## Crystals that contain oxygen: maximum zone-centre phonon frequency without LO shift, electronic permittivity and band gap

The table lists maximum zone-centre phonon frequency without LO shift, electronic permittivity and band gap for 7 crystals that contain oxygen. All values were calculated with PBE in VASP.

| crystal | structure | max. phonon at Γ, no LO shift (cm⁻¹) | electronic relative permittivity | band gap (eV) |
|---|---|---|---|---|
| TiSnO4 | Pnc2 | 751.85 | 5.59 | 2.8 |
| Y2Zr2O7 | Fd-3m | 751.03 | 4.74 | 2.9 |
| YScAl2O6 | R32 | 741.08 | 4.44 | 4.0 |
| Li2NbAsO6 | R3 | 724.75 | 4.36 | 2.8 |
| Ba2YBiO6 | Fm-3m | 680.28 | 4.79 | 2.0 |
| RbTaO3 | R3m | 525.40 | 5.15 | 2.5 |
| Li8Te3O | Pm-3m | 477.39 | 4.99 | 1.5 |

Where the maximum zone-centre phonon frequency without LO shift is higher, the band gap is mostly larger too. TiSnO4 breaks the tendency. With 751.85 cm⁻¹, its maximum zone-centre phonon frequency without LO shift is higher than the 741.08 cm⁻¹ of YScAl2O6. Its band gap of 2.8 eV is smaller than the 4.0 eV of YScAl2O6. Y2Zr2O7 and YScAl2O6 match in maximum zone-centre phonon frequency without LO shift (751.03 cm⁻¹, 741.08 cm⁻¹) but not in band gap (2.9 eV, 4.0 eV). The band gap ranges from 1.5 eV for Li8Te3O to 4.0 eV for YScAl2O6.

Not every crystal here is known to be makeable. Calculations of this kind cannot tell, and some exist only on paper.